Crystals that contain oxygen compared by density and minimum direct gap

The following table collects calculated density and minimum direct gap for 11 crystals that contain oxygen. We obtain them with LDA in CP2K 2026.2.

```
crystal            density (g/cm³)  minimum direct gap (eV)
ZnCd2SnO4 (Pmm2)              6.53                    1.576
LaAgO2 (P6_3/mmc)             6.18                    2.941
Mg3ZnO4 (R-3m)                4.51                    3.243
CaO2 (I4/mmm)                 3.49                    2.755
ScTiInSiO7 (P1)               4.31                    3.435
CdCo2SnO6 (R3)                7.22                    0.706
SnSO4 (Pnma)                  4.52                    4.004
Ti2CdSnO6 (R3)                5.82                    1.848
CO2 (P4_12_12)                3.33                    6.674
CdSnO3 (R-3)                  7.34                    1.285
NaBiO3 (R3c)                  7.14                    0.577
```

The lowest density belongs to CO2 (3.33 g/cm³), the highest density to CdSnO3 (7.34 g/cm³). When we move to crystals whose minimum direct gap is larger, the density mostly becomes lower. The tendency does not hold for SnSO4 and CaO2. Although SnSO4 has a larger minimum direct gap (4.004 eV against 2.755 eV), its density is higher than that of CaO2 (4.52 g/cm³ against 3.49 g/cm³). Another exception comes from CdSnO3 and NaBiO3. The minimum direct gap of CdSnO3 is larger (1.285 eV versus 0.577 eV), yet CdSnO3 has a higher density than NaBiO3, with 7.34 g/cm³ compared with 7.14 g/cm³. On average, the density is 6.73 g/cm³ for the 4 crystals that contain cadmium and 4.78 g/cm³ for the rest.